We report the distance to the site's neighbours and gap between filled and empty levels of 11 point defects in crystals that contain oxygen. All values were computed with r2SCAN in the unnamed plane-wave code.

| crystal | crystal structure | defect | mean distance to neighbours (Å) | gap between filled and empty levels (eV) |
|---|---|---|---|---|
| Ca3SnO | Pm-3m | Ge-doped, cell of 40 atoms | 3.3666 | 0.2 |
| Y2O3 | P-3m1 | La-doped, cell of 45 atoms | 2.4756 | 4.6 |
| Sr2TiO4 | I4/mmm | P-doped, cell of 35 atoms | 2.3910 | 1.1 |
| ScAlIn2O6 | R3 | Y-doped, cell of 40 atoms | 2.2223 | 3.3 |
| ZnWO4 | P2/c | Ag-doped, cell of 24 atoms | 2.2218 | 0.1 |
| HfO2 | Pbca | 6.25% Zr | 2.1568 | 4.5 |
| ZnAg2SiO4 | Pc | In-doped, cell of 32 atoms | 2.0595 | 0.0 |
| InGaZnO4 | R3m | Ta-doped, cell of 28 atoms | 2.0326 | 0.0 |
| MgZnO2 | P4/mmm | Al-doped, cell of 32 atoms | 1.9849 | 0.0 |
| Si3GeO8 | C2/m | 6.25% F | 1.9288 | 0.0 |
| NbGa2SbO8 | Cm | Si-doped, cell of 48 atoms | 1.8215 | 0.0 |

We observe a positive trend between the gap between filled and empty levels and the distance to the site's neighbours. Exceptions may occur. HfO2 with 6.25% Zr and Ge-doped Ca3SnO form an exception. HfO2 with 6.25% Zr leads in gap between filled and empty levels, with 4.5 eV against 0.2 eV. Its distance to the site's neighbours is smaller nonetheless, with 2.1568 Å against 3.3666 Å. At 3.3666 Å, Ge-doped Ca3SnO shows the largest distance to the site's neighbours of the set. Si-doped NbGa2SbO8 shows the smallest, with 1.8215 Å.